Crystals of four elements: maximum zone-centre phonon frequency without LO shift and elastic constant C13

In this section we compare 13 crystals of four elements. With PET-OMAD-S in UPET 0.3.1, we calculate their maximum zone-centre phonon frequency without LO shift and elastic constant C13, which the table lists.

```
crystal              max. phonon at Γ, no LO shift (cm⁻¹)  C13 (GPa)
WMoCO (P3m1)                                       797.17     248.61
HfTi3WC5 (R3m)                                     711.96     162.66
TaWSiC (R3m)                                       686.51     227.31
Ta2Nb2CN (P3m1)                                    648.46     162.05
BeCdSeS (R3m)                                      576.66      42.11
Li2Mg3As2S (P4/mmm)                                407.44      28.99
Al3Ga2Sb4As (R3m)                                  344.33      28.28
Zn6Te3Se2S (P3m1)                                  303.96      32.06
Mg2AlAgTe4 (I-42m)                                 302.37      33.38
Zn2PbAsP (P4mm)                                    227.01      41.07
Ca6Sb3Br2Cl (P31m)                                 222.69      20.35
MgCdTeSe (P4/mmm)                                  216.96      32.46
Cs2AuPBr6 (P4/mmm)                                 215.77      14.51
```

The elastic constant C13 and the maximum zone-centre phonon frequency without LO shift mostly rise together: a higher elastic constant C13 usually comes with a higher maximum zone-centre phonon frequency without LO shift. Zn2PbAsP does not follow this trend. Its elastic constant C13 is higher than that of Li2Mg3As2S (41.07 GPa against 28.99 GPa), but its maximum zone-centre phonon frequency without LO shift is lower (227.01 cm⁻¹ against 407.44 cm⁻¹). Likewise, MgCdTeSe does not follow the tendency when we compare it with Al3Ga2Sb4As. Its elastic constant C13 is higher, 32.46 GPa against 28.28 GPa, but its maximum zone-centre phonon frequency without LO shift is lower, 216.96 cm⁻¹ against 344.33 cm⁻¹.